We calculated the shear modulus and mean nearest-neighbour distance of 13 crystals with the rock-salt structure with WC, using GPAW 26.7.0, and the results are given below.

| crystal | shear modulus (GPa) | mean nearest-neighbour distance (Å) |
|---|---|---|
| CeS | 50.96 | 2.8096 |
| BaS | 26.51 | 3.1755 |
| BaSe | 23.12 | 3.2838 |
| LiBr | 19.13 | 2.7164 |
| PbSe | 29.82 | 3.0477 |
| TaC | 227.07 | 2.2250 |
| SrTe | 21.82 | 3.3044 |
| PdSe | 26.13 | 2.6091 |
| LaTe | 23.98 | 3.1975 |
| PtSe | 32.32 | 2.6141 |
| PbS | 32.90 | 2.9482 |
| GaN | 172.01 | 2.1235 |
| AlP | 49.81 | 2.5224 |

On the whole, the mean nearest-neighbour distance fell as the shear modulus rose, though not in every case. This did not hold for BaS and LiBr. BaS had a higher shear modulus (26.51 GPa, against 19.13 GPa for LiBr), and yet its mean nearest-neighbour distance was larger: 3.1755 Å against 2.7164 Å. The lowest shear modulus in the table belonged to LiBr (19.13 GPa), the highest to TaC (227.07 GPa).